**Defect formation energy and outward shift of the neighbours for a set of oxygen vacancies**

For 6 oxygen vacancies we calculated the defect formation energy and outward shift of the neighbours with MACE-MPA-0, using MACE 0.3.16, and collected the results in the table below.

```
crystal,crystal structure,defect,defect formation energy (eV),mean outward shift of neighbours (Å)
LaYO3,P3m1,"O vacancy (4-fold site), cell of 29 atoms",5.94,0.08
Sr2TiSnO6,C2/m,"O vacancy (5-fold site), cell of 29 atoms",4.24,-0.06
KNb2CuO6,R32,"O vacancy (3-fold site), cell of 39 atoms",3.53,-0.30
Ge4PbO9,C2,"O vacancy (site 2 of 5), cell of 27 atoms",3.61,-0.06
Y4AsClO4,P2/m,"O vacancy (site 2 of 2), cell of 29 atoms",6.63,0.06
Li2TaNbO6,R3,"O vacancy (site 2 of 2), cell of 39 atoms",5.07,0.15
```

As a rule, the outward shift of the neighbours is larger where the defect formation energy is higher. This is a tendency, not a strict law. Compare the O vacancy in Y4AsClO4 with the O vacancy in Li2TaNbO6. Although the O vacancy in Y4AsClO4 has the higher defect formation energy (6.63 eV, against 5.07 eV), its outward shift of the neighbours of 0.06 Å is smaller than the 0.15 Å of the O vacancy in Li2TaNbO6. The O vacancy in Li2TaNbO6 has the largest outward shift of the neighbours in the table, at 0.15 Å. The smallest outward shift of the neighbours belongs to the O vacancy in KNb2CuO6, at −0.30 Å.

Each defect is neutral. Its energy is for atoms taken from or returned to the pure elements.